**Films with (10-10) faces: surface energy and mean nearest-neighbour distance**

Below are 15 films with (10-10) faces. For each, the table gives surface energy and mean nearest-neighbour distance as calculated with PET-OMat-S in UPET 0.3.1.

| crystal | crystal structure | film | surface energy (J/m²) | mean nearest-neighbour distance (Å) |
|---|---|---|---|---|
| FeAuTe2(10-10) | P-3m1 | 3.6 Å | 0.272 | 2.69 |
| ZnS(10-10) | wurtzite | 6.6 Å | 0.362 | 2.27 |
| ZnSe(10-10) | P6_3mc | 10.4 Å | 0.380 | 2.42 |
| Al3In3SbAs3P2(10-10) | P31m | 18.6 Å | 0.468 | 2.49 |
| AlAg(10-10) | P-3m1 | 7.7 Å | 0.675 | 2.69 |
| SiGe5C6(10-10) | P31m | 9.5 Å | 1.074 | 1.74 |
| MgCd2O3(10-10) | P-3m1 | 5.6 Å | 1.083 | 2.07 |
| Pd6Si2Ge(10-10) | P-62m | 17.0 Å | 1.331 | 2.45 |
| TiMoN2(10-10) | P-3m1 | 7.4 Å | 1.676 | 2.09 |
| CoPt(10-10) | R-3m | 3.9 Å | 1.916 | 2.47 |
| TiWGe(10-10) | P-62m | 6.1 Å | 2.131 | 2.55 |
| Nb2C(10-10) | CdI2 type | 5.4 Å | 2.677 | 2.13 |
| TaCr2(10-10) | P6_3/mmc | 12.6 Å | 3.108 | 2.51 |
| Os(10-10) | hcp | 11.9 Å | 3.261 | 2.67 |
| TaW6(10-10) | R-3 | 10.3 Å | 3.305 | 2.67 |

No clear trend connects surface energy with mean nearest-neighbour distance for these crystals. Surface energy ranges from 0.272 J/m² for FeAuTe2(10-10) to 3.305 J/m² for TaW6(10-10).